# Computed band gap, volume per atom and formation energy for a set of crystals of three elements

The table contains 15 crystals of three elements. For each crystal it shows the band gap, volume per atom and formation energy, calculated with vdW-DF2 in SIESTA 5.4.2.

```
crystal   structure  band gap (eV)  volume per atom (Å³)  formation energy (eV/atom)
Si2GeO6          C2            4.0                13.217                      -2.331
SiGeO4       C222_1            3.5                14.312                      -2.091
Ti2GeO6          C2            3.3                17.160                      -2.713
ScGaO3     P6_3/mmc            2.2                11.995                      -2.887
TiPbCl6          R3            1.9                27.937                      -1.873
Mg3Zn5O8         C2            1.8                13.521                      -2.233
Mg3Zn5O8         Cm            1.8                13.528                      -2.231
Mg3Zn5O8         Pm            1.6                13.504                      -2.232
Mg2Zn3O5        R3m            1.5                12.883                      -2.413
Li4PH        I4_1/a            1.4                14.634                      -0.700
Zn2As2O7       C2/m            1.2                13.113                      -1.359
CaWS4        I4_1/a            0.9                26.187                      -1.341
CaLiY6        P-6m2            0.0                32.913                       0.140
Ti3VB4           Pm            0.0                10.726                      -0.713
HfTaC2         R-3m            0.0                12.455                      -0.871
```

In general, the formation energy is lower where the band gap is larger, although there are exceptions. Compare SiGeO4 and Mg2Zn3O5. SiGeO4 has the larger band gap, 3.5 eV against 1.5 eV. Its formation energy, however, is higher: -2.091 eV/atom against -2.413 eV/atom.

Likewise, Si2GeO6 does not follow the tendency when set against ScGaO3. With 4.0 eV, Si2GeO6 has the larger band gap, while ScGaO3 has 2.2 eV. The formation energy of Si2GeO6, however, is higher: -2.331 eV/atom, where ScGaO3 has -2.887 eV/atom. Split the table in two groups. The 3 crystals that contain germanium have a mean band gap of 3.6 eV, and all others have a mean of 1.2 eV.